The table below collects the minimum direct gaps for 10 crystals that contain sulfur, computed with PBEsol in VASP. For the structures, we used ones already relaxed with PBE, a separate method from the one used here. One column doesn't come from the calculations at all. The mean atomic mass follows directly from each formula.

| crystal | structure | mean atomic mass (u) | minimum direct gap (eV) |
|---|---|---|---|
| NaLi4Ag3S4 | P-43m | 41.9 | 1.0 |
| Ca2SnS4 | Ama2 | 46.7 | 2.4 |
| AlGaIn2S6 | R3 | 51.9 | 0.7 |
| Rb2GeS3 | C2/m | 56.6 | 2.2 |
| Ag2GeS3 | Cc | 64.1 | 0.3 |
| Zn3Se2S | Cmcm | 64.4 | 0.5 |
| Sn2SeS | Pmn2_1 | 87.1 | 0.9 |
| In2TeS | Pmn2_1 | 97.3 | 1.1 |
| Cd3Te2S | I-4m2 | 104.1 | 0.4 |
| Au2BiSbS4 | Cc | 106.6 | 1.6 |

Nothing in the table has a minimum direct gap above that of Ca2SnS4, 2.4 eV, or below that of Ag2GeS3, 0.3 eV. There is no obvious connection in this table between the mean atomic mass of a crystal and its minimum direct gap.